Calculated densities of states near the Fermi level for crystals that contain aluminium

For 16 crystals that contain aluminium, densities of states near the Fermi level were calculated with optB86b-vdW, using VASP 6.6.1. The results are collected below. The geometries come from a prior relaxation with r2SCAN. The mean atomic masses were not computed but derived from the formulas.

```
crystal,structure,DOS within 0.2 eV of the Fermi level (states/eV per atom),mean atomic mass (u)
Al3Au5,Cmmm,0.239,133.2
Al3Pt5,Cmmm,0.307,132.0
Al3Ir5,Cmmm,0.743,130.3
AlPt,P2_13,0.218,111.0
Nb6AlPb,Pm-3,1.421,99.0
Nb6AlSn,Pm-3,1.431,87.9
Nb6AlIn,Pm-3,1.409,87.4
Ta3Al5,Pmmm,0.489,84.7
Al4CoIr2,R-3m,0.536,78.8
Zr3Al,P6_3/mmc,0.843,75.2
Al3Rh5,Cmmm,0.637,74.4
Al5Co2NiIr2,P2/m,0.419,69.6
AlWN2,P3m1,0.680,59.7
Al3In2As3N2,R3m,0.085,56.3
TiAl2NiCu4,Pmmm,0.620,51.8
NaAlGe,P4/nmm,0.134,40.9
```

No consistent trend connects the mean atomic masses to the densities of states near the Fermi level in this set. Splitting the table by whether the crystals contain niobium gives a mean density of states near the Fermi level of 1.420 states/eV per atom for those 3 and 0.458 states/eV per atom for the others. At 1.431 states/eV per atom, the density of states near the Fermi level of Nb6AlSn is the highest in the table. At 0.085 states/eV per atom, that of Al3In2As3N2 is the lowest.